# Isotopically pure lattice thermal conductivity at 300 K, elastic constant C33 and minimum direct gap of crystals of space group R3m

Calculated values of isotopically pure lattice thermal conductivity at 300 K, elastic constant C33 and minimum direct gap for 6 crystals of space group R3m follow. Method: PBEsol, program: VASP 6.6.1.

| crystal | lattice thermal conductivity at 300 K, single isotopes (W/(m K)) | C33 (GPa) | minimum direct gap (eV) |
|---|---|---|---|
| Mg2Cd2TeS3 | 4.0 | 85.12 | 0.268 |
| TiSiC2 | 119.3 | 372.04 | 1.357 |
| Al4Sb3As | 26.5 | 110.73 | 0.385 |
| AlGaSbAs | 23.1 | 121.01 | 0.384 |
| Zn2BeS3 | 23.4 | 172.01 | 2.783 |
| AlInP2 | 35.6 | 144.41 | 1.544 |

As a rule, the entries with larger minimum direct gaps also show higher elastic constants C33. Compare Al4Sb3As with AlGaSbAs: minimum direct gap 0.385 eV and 0.384 eV, elastic constant C33 110.73 GPa and 121.01 GPa. Here the larger minimum direct gap comes with the lower elastic constant C33. The elastic constant C33 is highest for TiSiC2 at 372.04 GPa and lowest for Mg2Cd2TeS3 at 85.12 GPa.